The table below lists the lattice parameter c, mean nearest-neighbour distance and band gap of 10 crystals with the wurtzite structure, all calculated with PBEsol+D3(BJ) in VASP 6.6.1.

| crystal | c (Å) | mean nearest-neighbour distance (Å) | band gap (eV) |
|---|---|---|---|
| HgSe | 7.034 | 2.6314 | 0.0 |
| CdTe | 7.438 | 2.7767 | 0.8 |
| BeO | 4.353 | 1.6368 | 7.6 |
| BN | 4.190 | 1.5544 | 4.9 |
| CdSe | 6.963 | 2.6087 | 0.6 |
| AlP | 6.290 | 2.3479 | 1.8 |
| SnC | 5.797 | 2.1688 | 1.0 |
| InSb | 7.483 | 2.7884 | 0.0 |
| InN | 5.677 | 2.1435 | 0.0 |
| ZnS | 6.158 | 2.2995 | 2.3 |

At one end of the range of mean nearest-neighbour distances stands InSb, with 2.7884 Å. At the other end is BN, with 1.5544 Å. If the table is ranked by lattice parameter c, the crystals stand in precisely the order they take when ranked by mean nearest-neighbour distance. Band gaps obtained with PBEsol+D3(BJ) tend to be smaller than the measured gaps.